Overview of degree of spin polarisation near the Fermi level and density of states near the Fermi level in crystals that contain phosphorus

This table collects calculated degree of spin polarisation near the Fermi level and density of states near the Fermi level for 13 crystals that contain phosphorus, obtained with PBE in GPAW.

| crystal | degree of spin polarisation (%) | DOS within 0.2 eV of the Fermi level (states/eV per atom) |
|---|---|---|
| Li2HfCoP2 (P-4m2) | 69 | 0.331 |
| Fe2BiP (P-6m2) | 67 | 1.230 |
| Mn2PBr (R3m) | 65 | 0.724 |
| Mn2AsP (Pmc2_1) | 53 | 0.511 |
| Mn3FeP4 (Pm) | 51 | 0.606 |
| Fe2PI (P-6m2) | 41 | 0.896 |
| MnPC (Pmm2) | 38 | 0.521 |
| Ni2PBr (R3m) | 34 | 1.058 |
| FeAuP (P-62m) | 33 | 0.807 |
| Cr2SbP (P-6m2) | 15 | 0.752 |
| Mn2PI (P-6m2) | 9 | 0.784 |
| FeRuP (Amm2) | 5 | 0.886 |
| LaYCo4P4 (C2/m) | 1 | 0.449 |

Sorting by degree of spin polarisation near the Fermi level gives no clear order in density of states near the Fermi level. For the 5 crystals that contain iron, the mean density of states near the Fermi level comes to 0.885 states/eV per atom. The remaining crystals average 0.641 states/eV per atom. Of all entries, Fe2BiP has the highest density of states near the Fermi level, 1.230 states/eV per atom, and Li2HfCoP2 the lowest, 0.331 states/eV per atom.